The following table holds calculated minimum direct gaps for 7 crystals that contain lanthanum. The calculations used PBE0 and were run in Quantum ESPRESSO. The crystal structures had been relaxed beforehand with PBEsol. Unlike the other columns, the mean atomic mass is taken from the formula, not from the calculations.

```
crystal,structure,minimum direct gap (eV),mean atomic mass (u)
LaLuAl2O6,R32,7.596,46.38
LaLuO3,P3m1,6.786,72.38
LaScAl2O6,R32,6.399,33.38
LaScO3,P3m1,6.177,46.37
KLaO2,R-3m,5.954,52.50
La2Br3Cl3,Pm,5.743,77.99
LaAlO3,P3m1,4.974,42.78
```

The minimum direct gap ranges from 4.974 eV for LaAlO3 to 7.596 eV for LaLuAl2O6. No tendency connects the mean atomic mass with the minimum direct gap among these crystals.